The table summarizes PET-OMAD-S results from UPET 0.3.1 for the elastic constant C11, density and elastic constant C33 of 6 crystals of three elements.

| crystal | structure | C11 (GPa) | density (g/cm³) | C33 (GPa) |
|---|---|---|---|---|
| CuAgSn | I4mm | 80.33 | 9.3 | 158.1 |
| Ta2VC3 | P-3m1 | 522.91 | 12.1 | 457.6 |
| VAlO4 | I4_1/a | 312.45 | 3.9 | 37.1 |
| ZnSnTe2 | R-3m | 70.70 | 6.9 | 76.3 |
| Ga3InSb4 | P-4m2 | 82.86 | 5.6 | 66.8 |
| Al4Sb3As | I-42m | 83.09 | 4.1 | 81.2 |

Among these crystals, Ta2VC3 has the highest elastic constant C11 at 522.91 GPa, while ZnSnTe2 has the lowest at 70.70 GPa. No obvious connection between the elastic constant C11 and the elastic constant C33 emerges from these values.